This table gives the minimum direct gaps of 7 crystals of space group P6_3/mmc. The figures were calculated, using WC within GPAW. Note for reference: the atomic positions and cells were relaxed with rev-vdW-DF2 before these calculations were run. We include the mean atomic mass for comparison, but it is derived from the formula rather than from the calculations.

| crystal | mean atomic mass (u) | minimum direct gap (eV) |
|---|---|---|
| GaN | 42 | 1.8 |
| WTe2 | 146 | 1.0 |
| BN | 12 | 3.5 |
| MoTe2 | 117 | 1.0 |
| WSe2 | 114 | 1.5 |
| AlN | 20 | 2.6 |
| WS2 | 83 | 1.8 |

- Down the group, the minimum direct gap falls steadily: BN 3.5 eV, AlN 2.6 eV, GaN 1.8 eV.
- The mean atomic mass and the minimum direct gap tend to move in opposite directions: a higher mean atomic mass mostly goes with a smaller minimum direct gap.
- Of the crystals in the table, 3 contain nitrogen. Their minimum direct gap averages 2.6 eV, against 1.3 eV for the others.